Each row is one of 13 zinc-doped crystals. The columns give the gap between filled and empty levels, change in volume per atom, distance to the site's neighbours and substitution energy. These are calculated values, obtained with HSE06 in the unnamed code.

```
crystal	crystal structure	defect	gap between filled and empty levels (eV)	change in volume (%)	mean distance to neighbours (Å)	substitution energy (eV)
SiO2	P4_12_12	Zn-doped, cell of 24 atoms	0.7	1.2	1.89	10.3
AlAgO2	Pna2_1	Zn-doped, cell of 32 atoms	0.6	0.6	1.96	6.5
CaF2	fluorite	Zn-doped, cell of 24 atoms	8.6	-0.8	2.31	5.3
In2Si2O7	C2/m	Zn-doped, cell of 33 atoms	1.2	-0.6	2.15	3.3
BaBBiS4	P-1	Zn-doped, cell of 42 atoms	0.0	-0.3	2.23	2.2
Ga4InCu3O8	Pmm2	Zn-doped, cell of 32 atoms	0.0	0.8	2.10	1.6
BaSi2	Pnma	Zn-doped, cell of 48 atoms	1.0	0.0	2.75	1.2
Ga3InP4	Amm2	Zn-doped, cell of 32 atoms	0.0	-1.7	2.36	0.8
InCuTe2	I-42d	Zn-doped, cell of 32 atoms	0.0	1.6	2.68	0.6
GaInCuAgSe4	I-4	Zn-doped, cell of 32 atoms	0.0	1.7	2.50	0.5
CdCN2	R-3m	Zn-doped, cell of 32 atoms	3.4	-2.5	2.24	-0.2
CdGeAs2	I-42d	Zn-doped, cell of 40 atoms	0.5	-1.0	2.52	-0.2
CuAgHgSiSe4	I-4	Zn-doped, cell of 32 atoms	1.0	-1.4	2.56	-0.8
```

Among these crystals, the substitution energy of Zn-doped SiO2 is highest, at 10.3 eV. The substitution energy of Zn-doped CuAgHgSiSe4 is lowest, at -0.8 eV. Sorting by substitution energy roughly reverses the order by distance to the site's neighbours. Crystals with a higher substitution energy mostly have a smaller distance to the site's neighbours.

Zn-doped BaSi2 is an exception. Its substitution energy is higher than that of Zn-doped CdCN2 (1.2 eV against -0.2 eV). Yet its distance to the site's neighbours is larger: 2.75 Å against 2.24 Å. Of the crystals listed, 4 contain oxygen. On average their substitution energy is 5.4 eV. The other crystals average 1.0 eV. The defects listed have no charge. Their energies use the pure elements as the source and sink of atoms.